The maximum gap near the Fermi level and maximum shift of a host atom shown for these 14 point defects in crystals that contain chlorine come from PBEsol calculations run in GPAW 26.7.0.

```
crystal      crystal structure                                      defect  max. gap near the Fermi level (eV)  max. shift of a host atom (Å)
NaCl                 rock salt           Li interstitial, cell of 33 atoms                                 5.0                            0.4
BaClF                   P4/nmm                 F vacancy, cell of 23 atoms                                 4.2                            0.0
CsCl                 rock salt                Cl vacancy, cell of 31 atoms                                 4.1                            0.0
Li5BrCl4                  Immm           Cl interstitial, cell of 31 atoms                                 4.0                            1.3
CdCl2                        –         Cd vacancy, sheet, cell of 35 atoms                                 4.0                            0.1
Na5BrCl4                  R-3m  Cl vacancy (site 1 of 2), cell of 29 atoms                                 2.8                            0.0
Li6BrCl5                  P2/m  Cl vacancy (site 2 of 3), cell of 23 atoms                                 2.8                            0.0
BaHCl                   P4/nmm                Cl vacancy, cell of 23 atoms                                 2.6                            0.0
K4NaCl5                   I4/m            H interstitial, cell of 31 atoms                                 2.1                            0.0
RbKTiCl6                 F-43m          K-on-Rb antisite, cell of 36 atoms                                 2.1                            0.0
LiAg2BrCl2                P3m1                Li vacancy, cell of 23 atoms                                 1.7                            0.1
Na3Li3I2Cl4               P2/m  Cl vacancy (site 1 of 2), cell of 23 atoms                                 1.5                            0.2
Na2MnCl4                  Pbam                Na vacancy, cell of 27 atoms                                 1.4                            0.3
CsRbPdCl6                F-43m                Rb vacancy, cell of 35 atoms                                 1.3                            0.1
```

Of the crystals listed, the Li interstitial in NaCl has the largest maximum gap near the Fermi level, at 5.0 eV, and the Rb vacancy in CsRbPdCl6 the smallest, at 1.3 eV. In this table, the maximum gap near the Fermi level and the maximum shift of a host atom show no clear relation.